This table gives calculated values of the gap between filled and empty levels and maximum shift of a host atom for 12 point defects in crystals that contain selenium. All values come from PBEsol calculations run in the unnamed code.

```
crystal      crystal structure                                                                        defect  gap between filled and empty levels (eV)  max. shift of a host atom (Å)
Sn3PbSe4                 Pm-3m                                   Se vacancy (next to 6 Sn), cell of 31 atoms                                     0.000                          0.085
CdCu2SnSe4               I-42m                                           Cd-on-Sn antisite, cell of 32 atoms                                     0.000                          0.091
Sc2SeO2                 I4/mmm                                                   O vacancy, cell of 24 atoms                                     0.107                          0.096
Zn2BeTeSe2                P3m1                                           Zn-on-Te antisite, cell of 24 atoms                                     0.178                          0.134
Pb7Se2S5                  C2/m                                    Pb vacancy (site 2 of 4), cell of 27 atoms                                     0.000                          0.156
CdSe                    Cmc2_1  Cd interstitial, −0.8% biaxial strain in the (11-20) plane, cell of 33 atoms                                     0.290                          0.193
ZnSe2O5                   Pbcn                                     O vacancy (site 2 of 3), cell of 31 atoms                                     1.646                          0.194
Sc2GeTe3Se                Imm2                          Sc vacancy (next to 2 Se and 4 Te), cell of 34 atoms                                     0.000                          0.549
BaSc2Se4O12                P-1                                             Se interstitial, cell of 39 atoms                                     2.312                          0.588
SiSnSe2S2                   C2            S vacancy, +3% biaxial strain in the (001) plane, cell of 29 atoms                                     1.508                          0.625
Zn3Cd4SeS6                 R3m                                     S vacancy (site 5 of 6), cell of 41 atoms                                     0.688                          0.695
Zn3Ga2Se6                   R3                                                  Zn vacancy, cell of 43 atoms                                     0.672                          1.073
```

The largest maximum shift of a host atom in the table belongs to the Zn vacancy in Zn3Ga2Se6 and the smallest maximum shift of a host atom to the Se vacancy in Sn3PbSe4. Crystals with a larger gap between filled and empty levels tend to have a larger maximum shift of a host atom as well. Not every pair fits. Take the Zn-on-Te antisite in Zn2BeTeSe2 (gap between filled and empty levels 0.178 eV, maximum shift of a host atom 0.134 Å) and the Sc vacancy in Sc2GeTe3Se (gap between filled and empty levels 0.000 eV, maximum shift of a host atom 0.549 Å): the Zn-on-Te antisite in Zn2BeTeSe2 has the larger gap between filled and empty levels, yet its maximum shift of a host atom is smaller. The O vacancy in ZnSe2O5 is another exception. Its gap between filled and empty levels of 1.646 eV is larger than the value of 0.672 eV for the Zn vacancy in Zn3Ga2Se6, yet its maximum shift of a host atom, 0.194 Å, is smaller than that of the Zn vacancy in Zn3Ga2Se6 (1.073 Å).